Calculated density, Debye temperature and elastic constant C12 for crystals of space group Fm-3m

The numbers below are calculated, not measured: density, Debye temperature and elastic constant C12 for 10 crystals of space group Fm-3m, obtained with PBEsol in GPAW 26.7.0.

| crystal | density (g/cm³) | elastic Debye temperature (K) | C12 (GPa) |
|---|---|---|---|
| BaSrHf2O6 | 7.919 | 505 | 83 |
| Ba2YTaO6 | 7.118 | 469 | 74 |
| Ba2TiNbO6 | 6.491 | 570 | 106 |
| K2TaSbO6 | 6.313 | 628 | 72 |
| Sr2CaMoO6 | 4.876 | 376 | 58 |
| Rb2NaInF6 | 4.296 | 301 | 22 |
| Cs2NiF6 | 4.220 | 159 | 14 |
| K2NaRhF6 | 3.604 | 339 | 18 |
| Cs2SnCl6 | 3.602 | 141 | 8 |
| K2NaInF6 | 3.477 | 337 | 19 |

If you sort by density, BaSrHf2O6 comes out on top with 7.919 g/cm³ and K2NaInF6 at the bottom with 3.477 g/cm³. Looking down the columns, crystals with a higher density usually also show a higher elastic constant C12. Cs2NiF6 and K2NaInF6 go against the trend. The density is higher for Cs2NiF6 (4.220 g/cm³ versus 3.477 g/cm³), but the elastic constant C12 of Cs2NiF6 (14 GPa) is lower than that of K2NaInF6 (19 GPa). Splitting the table helps here: 3 crystals contain barium, with a mean density of 7.176 g/cm³, while the others average 4.341 g/cm³.